For this exercise we calculated the net spin moments per atom of 11 crystals of four elements with r2SCAN, using VASP 6.6.1, and collected the results in the table. Before the calculations, all structures were relaxed with a different method, PBE+U. The column with the mean atomic mass comes straight from the formula, not from the calculations.

\begin{tabular}{lrr}
\hline
crystal & mean atomic mass (u) & net moment per atom (μB) \\
\hline
CaMnB2O6 (R-3) & 21.26 & 0.300 \\
K2Na3NiO4 (Pmn2\_1) & 26.99 & 0.000 \\
SrV2P2O10 (Fdd2) & 27.43 & 0.133 \\
LiCrMo2O8 (P-1) & 31.57 & 0.249 \\
CsV2MnO7 (P2/c) & 36.52 & 0.364 \\
MnCoAgF6 (P321) & 37.30 & 0.778 \\
K2Fe3PdO6 (R-3m) & 37.35 & 0.342 \\
CoNiAgF6 (P4\_2nm) & 37.72 & 0.000 \\
Ca2NiOsO6 (P2\_1/c) & 42.51 & 0.000 \\
NaVW2O8 (P2/c) & 47.47 & 0.000 \\
CrTlAg2F6 (P4/mnc) & 58.61 & 0.300 \\
\hline
\end{tabular}

Sorting the crystals by net spin moment per atom does not bring any order into the mean atomic mass. Among the crystals that contain manganese, 3 in number, the net spin moment per atom averages 0.481 μB. The other crystals average 0.128 μB.